Calculated transverse speed of sound, Poisson's ratio and shear modulus for crystals of space group Cm

For 14 crystals of space group Cm, transverse speed of sound, Poisson's ratio and shear modulus were calculated with MACE-MPA-0 using MACE and are tabulated below.

| crystal | transverse speed of sound (km/s) | Poisson's ratio | shear modulus (GPa) |
|---|---|---|---|
| ZrHfTi4N6 | 4.3 | 0.273 | 130 |
| TaNbN | 2.9 | 0.341 | 99 |
| ScAl4Ga3N8 | 4.7 | 0.264 | 93 |
| ZrHfN2O | 3.0 | 0.326 | 78 |
| HfIn2GeO7 | 2.6 | 0.339 | 40 |
| MgZn3CdO5 | 2.6 | 0.359 | 36 |
| YAl3P2N2 | 3.3 | 0.327 | 36 |
| Al4In2As3N3 | 2.7 | 0.333 | 35 |
| Mg3CuO4 | 3.1 | 0.375 | 35 |
| AlGa4Sb2As3 | 2.4 | 0.279 | 28 |
| Al2GaSb2As | 2.5 | 0.286 | 27 |
| AlGa2In2SbAs4 | 2.3 | 0.299 | 25 |
| Cd2Bi2S4IBr | 1.5 | 0.256 | 14 |
| MnHgS2 | 1.5 | 0.375 | 13 |

- A higher transverse speed of sound tends to go with a higher shear modulus, with some exceptions.
- The trend does not hold for Mg3CuO4 and HfIn2GeO7. Mg3CuO4 has the higher transverse speed of sound, 3.1 km/s against 2.6 km/s, but its shear modulus is lower, 35 GPa against 40 GPa.
- Likewise, YAl3P2N2 has a higher transverse speed of sound than TaNbN (3.3 km/s against 2.9 km/s), and its shear modulus (36 GPa) is nonetheless lower than that of TaNbN (99 GPa).
- The mean transverse speed of sound is 3.5 km/s among the 6 crystals that contain nitrogen and 2.3 km/s among the others.